The table lists volume per atom, minimum optical phonon frequency and maximum zone-centre phonon frequency without LO shift for 7 crystals of space group P3m1, calculated with MACE-MPA-0 in MACE 0.3.16.

| crystal | volume per atom (Å³) | min. optical phonon at Γ (cm⁻¹) | max. phonon at Γ, no LO shift (cm⁻¹) |
|---|---|---|---|
| MgZn5TeS5 | 22.055 | 22.6 | 347 |
| Pd5Ru2Si2Ge2 | 15.463 | 21.4 | 292 |
| NbAlW3N5 | 9.912 | 25.9 | 646 |
| HfMoN | 13.397 | 84.5 | 435 |
| Ge7Pb | 25.484 | 36.1 | 259 |
| ZrSiGe2 | 24.215 | -61.8 | 332 |
| CdPbTeSe | 37.964 | 15.7 | 140 |

In this table, a larger volume per atom usually comes with a lower maximum zone-centre phonon frequency without LO shift. Not every pair fits. Although the volume per atom of MgZn5TeS5 is larger than that of Pd5Ru2Si2Ge2 (22.055 Å³, 15.463 Å³), its maximum zone-centre phonon frequency without LO shift, 347 cm⁻¹, is higher than the 292 cm⁻¹ of Pd5Ru2Si2Ge2. No crystal in the table exceeds NbAlW3N5 in maximum zone-centre phonon frequency without LO shift (646 cm⁻¹), and none falls below CdPbTeSe (140 cm⁻¹).

A negative frequency in this table stands for an imaginary frequency, so the structure is not stable in this form.